# Crystals that contain cadmium: calculated mean nearest-neighbour distance, density and band gap

Below, 13 crystals that contain cadmium are listed together with their mean nearest-neighbour distance, density and band gap, which were obtained from AM05 calculations in SIESTA. The values of mean atomic mass were obtained from the formula, not from the calculations.

| crystal | structure | mean nearest-neighbour distance (Å) | density (g/cm³) | mean atomic mass (u) | band gap (eV) |
|---|---|---|---|---|---|
| CdSO4 | Pmn2_1 | 1.63 | 4.646 | 34.7 | 3.0 |
| Zn3CdO4 | P-43m | 2.00 | 6.065 | 46.6 | 0.5 |
| Zn3CdO4 | P3m1 | 1.98 | 6.069 | 46.6 | 0.3 |
| ScInCdO4 | R3m | 2.12 | 5.750 | 48.0 | 1.3 |
| CdZnS2 | P-4m2 | 2.41 | 4.478 | 60.5 | 1.6 |
| Cd4SeS3 | Amm2 | 2.53 | 5.079 | 78.1 | 1.0 |
| ScCd | CsCl type | 3.02 | 6.190 | 78.7 | 0.0 |
| MgCdAsI | R3m | 2.66 | 4.128 | 84.6 | 0.2 |
| MgCd2HgSe4 | Cm | 2.64 | 5.517 | 95.7 | 0.7 |
| InCd2AuSe4 | I-42m | 2.62 | 6.289 | 106.6 | 0.0 |
| La6InCdC2 | P4/mmm | 2.81 | 6.456 | 108.5 | 0.0 |
| Cd4Te3Se | Pm | 2.72 | 5.791 | 113.9 | 0.6 |
| ZnCdAu2 | P2/m | 2.82 | 14.197 | 142.9 | 0.0 |

Where the density is higher, the band gap is mostly smaller. This tendency is not followed by ScInCdO4 and MgCdAsI. Although ScInCdO4 has the higher density (5.750 g/cm³, compared with 4.128 g/cm³ for MgCdAsI), its band gap of 1.3 eV is larger than the 0.2 eV of MgCdAsI. With AM05, band gaps are usually obtained that are smaller than the measured values.